I ran r2SCAN calculations in GPAW 26.7.0 for 13 films with (100) faces and collected their work function and density of states near the Fermi level in the table below. The structures were relaxed beforehand with PBE, not with the method used here.

| crystal | crystal structure | film | work function (eV) | DOS within 0.2 eV of the Fermi level (states/eV per atom) |
|---|---|---|---|---|
| HfCo2Si2(100) | I4/mmm | 9.3 Å | 4.642 | 0.815 |
| MoAs(100) | Pnma | 6.1 Å | 4.850 | 0.719 |
| IrSi(100) | Pnma | 11.1 Å | 5.018 | 0.577 |
| LaAl3Cu(100) | I4mm | 8.6 Å | 3.951 | 0.558 |
| WP(100) | – | 9 Å, P at the surface | 5.015 | 0.524 |
| LaAu2Si2(100) | I4/mmm | 8.8 Å | 4.027 | 0.504 |
| GeAs(100) | I4mm | 5.6 Å | 4.974 | 0.476 |
| Al4CuPt(100) | I422 | 6.1 Å | 4.447 | 0.405 |
| LiAl3(100) | – | 10 Å, Al at the surface | 4.105 | 0.361 |
| VReSi4(100) | C2/m | 15.4 Å | 4.589 | 0.359 |
| Cu6Pt(100) | C2/m | 4.3 Å | 4.689 | 0.358 |
| Pd2SiGe(100) | Pmn2_1 | 7.0 Å | 4.593 | 0.338 |
| PtGe(100) | Pnma | 11.6 Å | 4.896 | 0.326 |

The density of states near the Fermi level ranges from 0.326 states/eV per atom for PtGe(100) to 0.815 states/eV per atom for HfCo2Si2(100). Set side by side, the work functions and densities of states near the Fermi level of these crystals show no clear pattern. Among the entries, 3 crystals contain platinum. Their mean density of states near the Fermi level is 0.363 states/eV per atom, while the others average 0.523 states/eV per atom.